Electron affinity and minimum direct gap across films with (11-20) faces

We calculated the electron affinity and minimum direct gap for 17 films with (11-20) faces, using LDA in GPAW 26.7.0, and collected the results in the table that follows. The starting point is a set of structures relaxed with PBE, a different method from the one behind these results.

| crystal | crystal structure | film | electron affinity (eV) | minimum direct gap (eV) |
|---|---|---|---|---|
| BN(11-20) | wurtzite | 8.9 Å | 3.232 | 4.134 |
| ZnS(11-20) | wurtzite | 3.8 Å | 3.595 | 2.964 |
| ZnTe(11-20) | wurtzite | 4.4 Å | 2.994 | 2.815 |
| MgTe(11-20) | wurtzite | 11.5 Å | 3.608 | 2.437 |
| CdPbTeSe(11-20) | R3m | 4.4 Å | 3.412 | 2.129 |
| SiGe4Sn(11-20) | P3m1 | 4.1 Å, H-capped | 3.265 | 2.015 |
| MgZnO2(11-20) | R3m | 8.2 Å | 4.129 | 1.937 |
| Cd2HgSeS2(11-20) | P3m1 | 6.4 Å | 4.736 | 1.195 |
| GeSnTeS(11-20) | R3m | 8.3 Å | 4.211 | 1.002 |
| InBP2(11-20) | – | 7 Å, P at the surface | 4.531 | 0.929 |
| In3SbP2(11-20) | P3m1 | 8.7 Å | 4.306 | 0.826 |
| GaInAsP(11-20) | R3m | 6.2 Å | 4.766 | 0.796 |
| Mg2PBr(11-20) | R3m | 16.9 Å | 4.558 | 0.651 |
| AlGaBiAs(11-20) | R3m | 8.6 Å | 4.245 | 0.557 |
| GaInAsN(11-20) | P3m1 | 7.6 Å | 4.878 | 0.494 |
| AgInTe2(11-20) | R3m | 7.0 Å | 4.723 | 0.459 |
| GaInSb2(11-20) | R3m | 11.4 Å | 4.195 | 0.418 |

If you run down the column, BN(11-20) has the largest minimum direct gap at 4.134 eV, and GaInSb2(11-20) has the smallest at 0.418 eV. On the whole, the larger the minimum direct gap, the smaller the electron affinity, as a rule rather than without fail. The tendency does not hold for every pair. Cd2HgSeS2(11-20) has the larger minimum direct gap (1.195 eV against 0.418 eV for GaInSb2(11-20)), yet its electron affinity of 4.736 eV is larger than that of GaInSb2(11-20), at 4.195 eV. If you split the table, the 6 crystals that contain indium come to a mean minimum direct gap of 0.654 eV, and the rest to 1.985 eV.